### Calculated minimum direct gap and effective electron mass of crystals that contain cadmium

Listed below are 11 crystals that contain cadmium with their minimum direct gap and effective electron mass. All values were calculated with PBEsol in VASP.

```
crystal      structure  minimum direct gap (eV)  electron mass (mₑ)
Mg3CdF8           C2/m                    5.175               0.561
MgCdCl4            I-4                    4.000               0.488
CdPbSe2O6           Pm                    3.044               1.134
Mg2CdO3           Immm                    2.464               0.258
NaCdBO3           C2/c                    2.021               0.434
KLuCdH6           P3m1                    1.299               0.389
Zn3CdSe2S2         R3m                    1.207               0.113
Cd2Sn3O8          C2/m                    1.149               0.209
MgCd3Sn4O8        P3m1                    0.941               0.705
Zn4Cd3Se3S4        R3m                    0.679               0.107
CdSe          wurtzite                    0.531               0.054
```

Of all crystals listed, CdPbSe2O6 has the largest effective electron mass, at 1.134 mₑ, and CdSe the smallest, at 0.054 mₑ. Where the effective electron mass is larger, the minimum direct gap is mostly larger too. An exception is seen with MgCd3Sn4O8 and Mg2CdO3: MgCd3Sn4O8 has the larger effective electron mass (0.705 mₑ against 0.258 mₑ), yet its minimum direct gap (0.941 eV) is smaller than that of Mg2CdO3 (2.464 eV).